Calculated elastic constant C11 and transverse speed of sound for crystals that contain gallium

For this part of the report we calculated the elastic constant C11 and transverse speed of sound of 14 crystals that contain gallium using PET-OMAD-S in UPET 0.3.1, and the results are collected in the table.

```
crystal	structure	C11 (GPa)	transverse speed of sound (km/s)
Ga4Ag3	I4/mmm	95.25	0.918
GaAuSiSe4	I-4	55.12	1.809
GaIn3As4	P-43m	79.20	2.208
AlGa3Sb4	P-4m2	89.26	2.267
GaIn3As3P	R3m	98.78	2.270
SrGa2	P6/mmm	96.46	2.325
Ga3InTl2P6	P-4m2	115.55	2.400
GaInCu2S4	I-42m	100.73	2.423
AlGaIn4P6	P3m1	115.64	2.770
GaAl3As4	P-43m	98.68	3.000
SrGa2P2	P6_3/mmc	120.28	3.204
LiGaC	P6_3/mmc	278.52	3.371
GaAl3N4	I-42m	277.94	5.253
Sc4GaN5	I4/mmm	402.38	5.609
```

- In general, the elastic constant C11 and the transverse speed of sound go up together, although not in every case.
- This does not hold for Ga3InTl2P6 and GaAl3As4, though: the elastic constant C11 of Ga3InTl2P6 is higher (115.55 GPa compared with 98.68 GPa), yet its transverse speed of sound is lower than that of GaAl3As4 (2.400 km/s compared with 3.000 km/s).
- Looking at the elastic constant C11, the two ends are Sc4GaN5 (402.38 GPa) and GaAuSiSe4 (55.12 GPa).